Results for crystals with the spinel structure that contain oxygen: maximum atomic spin moment and lattice parameter a

For 7 crystals with the spinel structure that contain oxygen, the table gives the maximum atomic spin moment and lattice parameter a as calculated with PBE. The calculations were run in VASP 6.6.1. No calculation is involved in the mean atomic mass, which is obtained from the formula.

\begin{tabular}{lrrr}
\hline
crystal & mean atomic mass (u) & max. spin moment of an atom (μB) & a (Å) \\
\hline
CdFe2O4 & 41.2 & 3.92 & 8.815 \\
MnRh2O4 & 46.4 & 4.27 & 8.671 \\
MgFe2O4 & 28.6 & 3.93 & 8.524 \\
ZnCr2O4 & 33.3 & 2.85 & 8.422 \\
GeNi2O4 & 36.3 & 1.56 & 8.315 \\
AlCo2O4 & 29.8 & 2.81 & 8.245 \\
FeAl2O4 & 24.8 & 3.48 & 8.208 \\
\hline
\end{tabular}

As a general tendency, the mean atomic mass and the lattice parameter a rise together: crystals whose mean atomic mass is higher usually have a larger lattice parameter a. One exception is GeNi2O4 compared with MgFe2O4: its mean atomic mass is higher, 36.3 u against 28.6 u, but its lattice parameter a of 8.315 Å is smaller than the 8.524 Å of MgFe2O4. The two ends of the lattice parameter a column are CdFe2O4, whose value of 8.815 Å is the largest, and FeAl2O4, whose value of 8.208 Å is the smallest.